# Computed maximum shift of a host atom and outward shift of the neighbours for a set of point defects in crystals that contain zinc

The table contains 19 point defects in crystals that contain zinc. For each crystal it shows the maximum shift of a host atom and outward shift of the neighbours, calculated with MACE-MPA-0 in MACE 0.3.16.

```
crystal     crystal structure                                                                                              defect  max. shift of a host atom (Å)  mean outward shift of neighbours (Å)
Mg2ZnHgO4              P4/mmm                                                 O vacancy (next to 2 Hg and 4 Mg), cell of 31 atoms                           0.86                                 -0.13
Zn3Cd3SeS5               P3m1                                                           S vacancy (site 3 of 5), cell of 35 atoms                           0.74                                  0.06
Zn3Hg2S5                  R3m                                                           S vacancy (site 2 of 5), cell of 29 atoms                           0.67                                 -0.25
MgZn2CdO4                P3m1                                                 O vacancy (next to 1 Mg and 3 Zn), cell of 31 atoms                           0.59                                  0.25
Mg2ZnCdO4                  Pm  O vacancy (next to 1 Cd, 1 Mg and 2 Zn), +0.8% biaxial strain in the (001) plane, cell of 31 atoms                           0.58                                 -0.08
ZnTe              zinc blende                                                                 Te-on-Zn antisite, cell of 32 atoms                           0.38                                  0.27
Zn3Cd2S5                  R3m                                                    S-on-Cd antisite (site 1 of 2), cell of 30 atoms                           0.34                                 -0.04
MgZn5Te2S4               P3m1                                                          Zn vacancy (site 4 of 5), cell of 35 atoms                           0.30                                 -0.21
K4ZnP2                   R-3m                                                                  Zn-on-P antisite, cell of 28 atoms                           0.27                                  0.14
Zn2SnO4                spinel                                                                        Sn vacancy, cell of 27 atoms                           0.23                                  0.22
Zn2Al3GaO8                 Cm                                                   Al-on-Zn antisite (site 1 of 2), cell of 28 atoms                           0.21                                 -0.16
ZnCd5Se5S                P3m1                                                   Zn-on-Se antisite (site 2 of 5), cell of 36 atoms                           0.15                                  0.02
Zn2InCuSe4              I-42m                                                                        Zn vacancy, cell of 31 atoms                           0.15                                 -0.12
MgZn2S3                  P3m1                  Zn vacancy (site 1 of 2), +1% biaxial strain in the (0001) plane, cell of 23 atoms                           0.15                                 -0.02
Mg3ZnO4                  Cmmm                                                          Mg vacancy (site 2 of 2), cell of 31 atoms                           0.15                                  0.15
ZnO                 rock salt                                                                        Zn vacancy, cell of 31 atoms                           0.15                                  0.15
Zn2SeS                    R3m                                                                  Se-on-S antisite, cell of 28 atoms                           0.09                                  0.09
ZnCoO3                    R-3                                                                 Co-on-Zn antisite, cell of 40 atoms                           0.04                                 -0.03
MgZn4O5                   I-4                                                                 Mg-on-Zn antisite, cell of 30 atoms                           0.03                                 -0.02
```

In this table, the outward shift of the neighbours and the maximum shift of a host atom show no clear relation.